The table lists the density of states near the Fermi level, formation energy, mean nearest-neighbour distance and band gap of 13 crystals that contain zinc, calculated with PBE+D3(BJ) in VASP 6.6.1.

<table>
<tr><th>crystal</th><th>structure</th><th>DOS within 0.2 eV of the Fermi level (states/eV per atom)</th><th>formation energy (eV/atom)</th><th>mean nearest-neighbour distance (Å)</th><th>band gap (eV)</th></tr>
<tr><td>ZnCdSn2O4</td><td>Pmm2</td><td>0.11</td><td>-1.077</td><td>2.10</td><td>0.00</td></tr>
<tr><td>Zn2SbBr</td><td>P3m1</td><td>0.16</td><td>-0.205</td><td>2.60</td><td>0.00</td></tr>
<tr><td>ZnSnTe2</td><td>P-6m2</td><td>0.22</td><td>-0.092</td><td>2.76</td><td>0.00</td></tr>
<tr><td>ZnSiCS</td><td>R3m</td><td>0.23</td><td>0.259</td><td>1.95</td><td>0.00</td></tr>
<tr><td>ZnSiS3</td><td>R3m</td><td>0.24</td><td>-0.563</td><td>2.30</td><td>0.00</td></tr>
<tr><td>ZnSe3N</td><td>C2/m</td><td>0.24</td><td>0.261</td><td>2.03</td><td>0.00</td></tr>
<tr><td>ZnGeS3</td><td>R3m</td><td>0.25</td><td>-0.377</td><td>2.37</td><td>0.00</td></tr>
<tr><td>ZnGePbS4</td><td>R3m</td><td>0.36</td><td>-0.364</td><td>2.46</td><td>0.00</td></tr>
<tr><td>ZnCu3O4</td><td>P4mm</td><td>0.38</td><td>-0.537</td><td>1.96</td><td>0.00</td></tr>
<tr><td>ZnAg2SiS4</td><td>P-3m1</td><td>0.40</td><td>-0.261</td><td>2.35</td><td>0.00</td></tr>
<tr><td>ZnCu2Cl6</td><td>C2/m</td><td>0.56</td><td>-0.723</td><td>2.31</td><td>0.00</td></tr>
<tr><td>ZnCuCl4</td><td>P-4m2</td><td>0.60</td><td>-0.837</td><td>2.26</td><td>0.00</td></tr>
<tr><td>BaZn</td><td>CsCl type</td><td>0.74</td><td>-0.146</td><td>3.48</td><td>0.00</td></tr>
</table>

Formation energy and mean nearest-neighbour distance do not appear to be related in any clear way here. The largest mean nearest-neighbour distance in the table belongs to BaZn (3.48 Å), the smallest mean nearest-neighbour distance to ZnSiCS (1.95 Å).